Below are formation energy, mean nearest-neighbour distance and density of states near the Fermi level of 8 crystals of space group P-43m that contain tin. All values were calculated with PBE in VASP.

```
crystal,formation energy (eV/atom),mean nearest-neighbour distance (Å),DOS within 0.2 eV of the Fermi level (states/eV per atom)
Cu4SnN4,0.759,2.050,0.71
Cu4SnP4,0.105,2.328,0.50
Sn5C3,0.951,2.352,0.25
Cu4SnAs4,0.161,2.434,0.50
Sn7C,0.396,2.529,0.37
SiGe4Sn3,0.058,2.554,0.04
Ge5Sn3,0.039,2.596,0.07
Ge3Sn5,0.032,2.727,0.08
```

The formation energy of Sn5C3, 0.951 eV/atom, is the highest in the table. That of Ge3Sn5, 0.032 eV/atom, is the lowest. Formation energy tends to be lower where mean nearest-neighbour distance is larger. Sn7C and Cu4SnP4 go against this: Sn7C has the larger mean nearest-neighbour distance (2.529 Å against 2.328 Å) but the higher formation energy (0.396 eV/atom against 0.105 eV/atom).